**Calculated Poisson's ratio, volume per atom, Debye temperature and bulk modulus of crystals of space group Pmm2**

The table below lists the Poisson's ratio, volume per atom, Debye temperature and bulk modulus of 9 crystals of space group Pmm2, calculated at the PET-OMat-S level with UPET.

| crystal | Poisson's ratio | volume per atom (Å³) | elastic Debye temperature (K) | bulk modulus (GPa) |
|---|---|---|---|---|
| Si5Ge6Sn | 0.21 | 23.07 | 388.2 | 66.49 |
| Ta5NbPtIr | 0.30 | 17.37 | 313.6 | 215.89 |
| NiCuAgSn | 0.40 | 15.48 | 208.9 | 108.69 |
| CuIrW2 | 0.34 | 14.69 | 316.8 | 269.05 |
| IrMoSiGe | 0.37 | 14.30 | 318.6 | 209.15 |
| NiPtSiGe | 0.36 | 14.19 | 289.4 | 149.25 |
| RuMoSiGe | 0.36 | 14.05 | 365.9 | 200.03 |
| Fe2PdPt | 0.27 | 13.90 | 323.1 | 127.26 |
| HfCrN2 | 0.22 | 9.99 | 585.5 | 229.86 |

The highest Debye temperature in the table is found for HfCrN2, at 585.5 K, and the lowest for NiCuAgSn, at 208.9 K. Across the table, the Debye temperature generally runs opposite to the Poisson's ratio: where the Poisson's ratio is higher, the Debye temperature is usually lower. This trend does not hold for every pair, however. Of RuMoSiGe and Ta5NbPtIr, RuMoSiGe has the higher Poisson's ratio (0.36 against 0.30), yet its Debye temperature (365.9 K) is higher than that of Ta5NbPtIr (313.6 K).